**Formation energy, minimum direct gap and mean nearest-neighbour distance across crystals that contain zinc**

The following table covers 18 crystals that contain zinc and gives their formation energy, minimum direct gap and mean nearest-neighbour distance as calculated with r2SCAN+rVV10 in the unnamed code.

```
crystal,structure,formation energy (eV/atom),minimum direct gap (eV),mean nearest-neighbour distance (Å)
ZnPbTe2,P3m1,-0.338,1.43,2.752
HgZnTe2,I-42d,-0.341,0.59,2.682
MgZnTe2,I-42d,-0.764,2.44,2.680
Zn2AlAgTe4,I-42m,-0.459,1.62,2.644
ZnSnS2,P-6m2,-0.577,1.06,2.414
MgZn4S5,I-4m2,-1.154,2.89,2.340
Ca3ZnO4,P4/mmm,-2.798,3.31,2.215
ZnSn3O4,P4mm,-1.352,1.92,2.127
BaZnF4,Cmc2_1,-3.447,5.38,2.098
ZnPbF4,Cmc2_1,-2.606,5.40,2.069
ZrZnN2,P3m1,-1.180,3.08,2.030
ZnCdO2,P-4m2,-1.396,0.32,2.027
Mg2ZnHgO4,Amm2,-1.861,1.00,1.984
HfTiZn2O6,R3,-2.796,3.62,1.952
Y2ZnNiO6,R-3,-2.604,1.87,1.950
Zn4SiGeSn2O12,R3,-1.922,2.54,1.894
ZnWO4,C2/c,-2.117,3.92,1.841
ZnMoO4,C2/c,-1.979,3.20,1.830
```

The minimum direct gap and the formation energy mostly move in opposite directions across the table. One exception is MgZnTe2 compared with Mg2ZnHgO4. Its minimum direct gap is larger (2.44 eV against 1.00 eV), while its formation energy is higher (-0.764 eV/atom against -1.861 eV/atom).

Calculations of this kind do not show whether all of these crystals can be made, and some of them exist only on paper.